## Overview of the substitution energy and change in volume per atom of point defects in crystals that contain oxygen

The table below lists the substitution energy and change in volume per atom of 9 point defects in crystals that contain oxygen, which I calculated with r2SCAN in VASP 6.6.1.

| crystal | crystal structure | defect | substitution energy (eV) | change in volume (%) |
|---|---|---|---|---|
| BaWO4 | I4_1/a | Ca-doped, cell of 24 atoms | 0.599 | -5.595 |
| MgTiO3 | R3c | Ta-doped, cell of 40 atoms | 1.640 | 1.084 |
| IrO2 | P4_2/mnm | Be-doped, cell of 24 atoms | -2.260 | -3.383 |
| AlInCu2O4 | P2/m | N-doped, cell of 32 atoms | 4.135 | 0.401 |
| Zr2HfTiO8 | I-42m | S-doped, cell of 24 atoms | 4.251 | 8.362 |
| Bi2TeO2 | I4/mmm | As-doped, cell of 25 atoms | 1.649 | -0.789 |
| Al2O3 | R-3c | Mn-doped, cell of 40 atoms | 3.825 | 1.227 |
| La2O3 | Ia-3 | Y-doped, cell of 40 atoms | -0.260 | -1.205 |
| La2CuO4 | I4/mmm | Se-doped, cell of 35 atoms | 5.731 | 4.122 |

There is a general tendency for the change in volume per atom to be larger when the substitution energy is higher. The tendency does not hold for Ca-doped BaWO4 and Be-doped IrO2. The substitution energy of Ca-doped BaWO4 is higher (0.599 eV, against -2.260 eV for Be-doped IrO2). Its change in volume per atom is smaller (-5.595 %, against -3.383 %). In this set, the change in volume per atom is largest for S-doped Zr2HfTiO8 and smallest for Ca-doped BaWO4.